## Crystals that contain sulfur: maximum zone-centre phonon frequency without LO shift, minimum optical phonon frequency and formation energy

Each of the 8 crystals that contain sulfur in the table was calculated with PBE+D3(BJ) using VASP, and the columns give their maximum zone-centre phonon frequency without LO shift, minimum optical phonon frequency and formation energy.

```
crystal    structure  max. phonon at Γ, no LO shift (cm⁻¹)  min. optical phonon at Γ (cm⁻¹)  formation energy (eV/atom)
P2S3            C2/m                                 447.8                             59.2                       −0.14
Cu2WSe2S2       Cmm2                                 437.2                             80.4                       −0.33
NbSnS4         P-3m1                                 376.8                             33.9                       −0.78
Ga2SeS        P2_1/m                                 334.1                             56.0                       −0.57
GaInSeS        P-3m1                                 306.5                             17.8                       −0.54
GaInSeS           Cm                                 299.9                             75.0                       −0.57
GaTlSeS         P3m1                                 284.2                             18.1                       −0.35
BiPTe2S          R3m                                 279.4                             25.9                       −0.08
```

The formation energy ranges from −0.78 eV/atom for NbSnS4 to −0.08 eV/atom for BiPTe2S. Knowing the formation energy of a crystal in this table tells us little about its maximum zone-centre phonon frequency without LO shift.